Each row of the table is one of 6 crystals of space group Pmma that contain oxygen. The columns give the lattice parameter c, volume per atom and density from WC calculations. SIESTA was used for all of them.

| crystal | c (Å) | volume per atom (Å³) | density (g/cm³) |
|---|---|---|---|
| Pb2SO | 6.6390 | 21.52 | 8.923 |
| HfWO5 | 6.2249 | 12.51 | 8.387 |
| TiWO4 | 8.9789 | 11.34 | 7.220 |
| Ca2SO | 6.2799 | 17.96 | 2.964 |
| Ba2SO | 7.0915 | 25.40 | 5.274 |
| Sr2SO | 6.6952 | 21.51 | 4.309 |

The lattice parameter c is largest for TiWO4 (8.9789 Å). It is smallest for HfWO5 (6.2249 Å). In this table, knowing the volume per atom of a crystal tells us little about its lattice parameter c. In Ca2SO 6.2799 Å, Sr2SO 6.6952 Å, Ba2SO 7.0915 Å, one element moves down its group. At each step the lattice parameter c increases.